**Crystals of two elements and their calculated bulk modulus, band gap and density of states near the Fermi level**

This brief covers 12 crystals of two elements. Their bulk modulus, band gap and density of states near the Fermi level, as listed in the table, were calculated with BLYP in SIESTA.

| crystal | bulk modulus (GPa) | band gap (eV) | DOS within 0.2 eV of the Fermi level (states/eV per atom) |
|---|---|---|---|
| TaC (rock salt) | 300.37 | 0.00 | 0.3 |
| NbN (rock salt) | 275.69 | 0.00 | 0.6 |
| TiN (rock salt) | 260.89 | 0.00 | 0.5 |
| VIr (P4/mmm) | 243.56 | 0.00 | 1.2 |
| ZrN (rock salt) | 231.93 | 0.00 | 0.4 |
| CoRu (NiAs type) | 222.10 | 0.00 | 1.5 |
| NiSi (CsCl type) | 158.34 | 0.00 | 0.4 |
| NiSi (P2_13) | 150.60 | 0.00 | 0.4 |
| NiSi (NiAs type) | 145.97 | 0.00 | 0.5 |
| AlNi (CsCl type) | 142.21 | 0.00 | 0.4 |
| YAu (CsCl type) | 84.32 | 0.00 | 0.6 |
| LiMg (CsCl type) | 26.20 | 0.00 | 0.4 |

The bulk modulus ranges from 26.20 GPa for LiMg to 300.37 GPa for TaC. The bulk modulus and the density of states near the Fermi level of these crystals do not appear to be related in any systematic way. The 3 crystals that contain nitrogen have a mean bulk modulus of 256.17 GPa, compared with 163.74 GPa for the rest.